Table of volume per atom and density for crystals that contain silver

The volume per atom and density in the following table are calculated values. They were obtained with PBEsol+D3(BJ) in GPAW for 14 crystals that contain silver. You do not need a calculation for the mean atomic mass: it is determined by the formula alone.

| crystal | mean atomic mass (u) | volume per atom (Å³) | density (g/cm³) |
|---|---|---|---|
| AgHF2 (R-3m) | 37 | 13.59 | 4.488 |
| SrAgO2 (P4/mmm) | 57 | 14.12 | 6.688 |
| MgAg (CsCl type) | 66 | 16.73 | 6.559 |
| InAg3 (Cu3Au type) | 110 | 16.91 | 10.764 |
| InAg2Au (P-3m1) | 132 | 17.44 | 12.553 |
| Ag2AuSn (P-3m1) | 133 | 17.97 | 12.274 |
| Ag3IO (Pm-3m) | 93 | 18.11 | 8.554 |
| Ag2AuBi (P-6m2) | 155 | 19.51 | 13.230 |
| AgGaS2 (I-42d) | 60 | 20.63 | 4.863 |
| AlAgSe2 (I-42d) | 73 | 23.37 | 5.202 |
| GaAgSe2 (I-42d) | 84 | 23.70 | 5.877 |
| AlAgTe2 (I-42d) | 98 | 28.78 | 5.626 |
| Cs2InAgBr6 (Fm-3m) | 97 | 31.21 | 5.149 |
| Cs2AgBiBr6 (Fm-3m) | 106 | 33.70 | 5.233 |

The density ranges from 4.488 g/cm³ for AgHF2 to 13.230 g/cm³ for Ag2AuBi. In most cases, the crystals whose density is higher are also those whose mean atomic mass is higher. Not every pair fits. Take SrAgO2 (density 6.688 g/cm³, mean atomic mass 57 u) and Cs2InAgBr6 (density 5.149 g/cm³, mean atomic mass 97 u): SrAgO2 has the higher density, yet its mean atomic mass is lower. Density is the mean atomic mass divided by the volume per atom. The atoms of Cs2InAgBr6 are heavier, but its volume per atom is 31.21 Å³, compared with 14.12 Å³ for SrAgO2. This larger volume outweighs the heavier mass, so Cs2InAgBr6 is the less dense of the two. The tendency is broken once more by MgAg and Cs2AgBiBr6. Although the density of MgAg is higher (6.559 g/cm³ against 5.233 g/cm³), the mean atomic mass of MgAg is lower, with 66 u against 106 u. Although the atoms of Cs2AgBiBr6 are heavier than those of MgAg, they occupy more space (33.70 Å³ per atom against 16.73 Å³). Since density is mean atomic mass over volume per atom, this explains why Cs2AgBiBr6 has the lower density. The 3 crystals that contain gold have a mean density of 12.686 g/cm³, the others one of 6.273 g/cm³.